**Band gap and effective electron mass of crystals of four elements: calculated values**

Using VASP and SCAN+rVV10, we determined the band gap and effective electron mass of 10 crystals of four elements. The table summarizes these results. All calculations used structures previously relaxed with r2SCAN.

| crystal | structure | band gap (eV) | electron mass (mₑ) |
|---|---|---|---|
| TiZnCu2Se4 | I-42m | 0.6 | 1.2 |
| ZrZnCu2Se4 | I-42m | 1.0 | 0.6 |
| AlGa4As2P3 | R3m | 1.4 | 0.1 |
| CaAg2SiS4 | I222 | 0.8 | 0.3 |
| TaBi2SbO8 | P2/c | 2.8 | 1.0 |
| CuSiAsS | R3m | 0.4 | 0.2 |
| ZnIn4P4S | R3m | 0.9 | 0.1 |
| BeAg2SnSe4 | I-4 | 0.7 | 0.1 |
| CaAu2SiS4 | I222 | 1.4 | 0.3 |
| AlIn4As2P3 | R3m | 0.7 | 0.1 |

We found no systematic connection between the band gap and the effective electron mass here. A mean effective electron mass of 0.1 mₑ was found for the 3 crystals that contain phosphorus, and one of 0.5 mₑ for the rest. Calculations of this kind did not establish whether all of these crystals can be made, and some exist only on paper.